Computed mean nearest-neighbour distance, maximum zone-centre phonon frequency without LO shift, bulk modulus and density of states near the Fermi level for crystals that contain silicon

Calculated values of mean nearest-neighbour distance, maximum zone-centre phonon frequency without LO shift, bulk modulus and density of states near the Fermi level are given below for 11 crystals that contain silicon. All calculations were performed with PBE in SIESTA 5.4.2.

```
crystal      structure  mean nearest-neighbour distance (Å)  max. phonon at Γ, no LO shift (cm⁻¹)  bulk modulus (GPa)  DOS within 0.2 eV of the Fermi level (states/eV per atom)
HgRu2Si         P4/mmm                               2.6111                                322.88               190.9                                                      1.111
NbNiSi    half-Heusler                               2.4605                                304.32               183.1                                                      0.970
TaNiSi    half-Heusler                               2.4576                                307.16               192.4                                                      0.749
SiSn         rock salt                               2.8401                                187.97                64.2                                                      0.546
Ni5Si3            Cmmm                               2.3721                                444.52               201.5                                                      0.468
LaZn3Si2        P6/mmm                               2.7014                                314.26                76.0                                                      0.455
TaSi              Cmmm                               2.5979                                385.08               178.6                                                      0.411
Ni4Si3Ge            R3                               2.3939                                365.21               161.4                                                      0.359
SrSi2         I4_1/amd                               2.6360                                417.72                51.6                                                      0.292
CoPtSi2         Pmc2_1                               2.3167                                425.33               185.3                                                      0.257
ZnSiSb2            R3m                               2.6307                                344.84                46.4                                                      0.228
```

The highest bulk modulus in the table is found for Ni5Si3 (201.5 GPa), the lowest for ZnSiSb2 (46.4 GPa). Crystals with a higher bulk modulus mostly have a smaller mean nearest-neighbour distance. One exception is given by HgRu2Si and Ni4Si3Ge, with values of bulk modulus of 190.9 GPa and 161.4 GPa and values of mean nearest-neighbour distance of 2.6111 Å and 2.3939 Å. Here the crystal with the higher bulk modulus, HgRu2Si, has the larger mean nearest-neighbour distance. A second departure is seen between TaNiSi and CoPtSi2. The bulk modulus is higher for TaNiSi (192.4 GPa) than for CoPtSi2 (185.3 GPa), whereas the mean nearest-neighbour distance is larger for TaNiSi (2.4576 Å) than for CoPtSi2 (2.3167 Å). A mean bulk modulus of 184.6 GPa is found for the 4 crystals that contain nickel. For the others, the mean is 113.3 GPa.